Below are mean nearest-neighbour distance and surface energy of 8 films that contain hafnium. The values come from PET-MAD-S 1.6 calculations run in UPET 0.3.1.

```
crystal	crystal structure	film	mean nearest-neighbour distance (Å)	surface energy (J/m²)
HfC(110)	rock salt	4.8 Å	2.261	3.913
HfTaNb2N4(11-20)	P3m1	4.5 Å	2.062	2.728
HfIr3(111)	Cu3Au type	4.5 Å	2.667	2.712
HfTa(11-20)	R-3m	9.1 Å	2.877	2.157
HfAl2(10-10)	P6_3/mmc	4.5 Å	2.711	1.858
HfSiC2(11-20)	R3m	9.9 Å	1.923	1.533
Hf3Sb2S3(10-10)	P-62m	6.2 Å	2.496	1.475
Hf2TiN3(110)	I4/mmm	6.7 Å	2.147	1.467
```

The largest mean nearest-neighbour distance in the table belongs to HfTa(11-20) (2.877 Å), the smallest to HfSiC2(11-20) (1.923 Å). Surface energy and mean nearest-neighbour distance show no clear relation in this table.